### Computed values of bulk modulus and volume per atom: crystals that contain zinc

This table contains calculated bulk modulus and volume per atom for 7 crystals that contain zinc. Method: PBEsol. Program: GPAW.

```
crystal,bulk modulus (GPa),volume per atom (Å³)
ZnCdTe2 (I-42d),46,30.641
ZnPb2Te2S (P-3m1),56,26.851
Rb2ZnNiCl6 (P-3m1),19,24.413
Zn3CdSe4 (P3m1),61,23.727
ZnBeTeS (Cm),68,20.320
Zn3W (Cu3Au type),170,13.761
Mg2ZnCdO4 (P4/mmm),161,10.609
```

Crystals with a larger volume per atom tend to have a lower bulk modulus. The tendency does not hold in every case. Compare ZnCdTe2 and Rb2ZnNiCl6: the former has the larger volume per atom (30.641 Å³ against 24.413 Å³), but its bulk modulus is higher (46 GPa against 19 GPa). Of all entries, Zn3W has the highest bulk modulus, 170 GPa, and Rb2ZnNiCl6 the lowest bulk modulus, 19 GPa.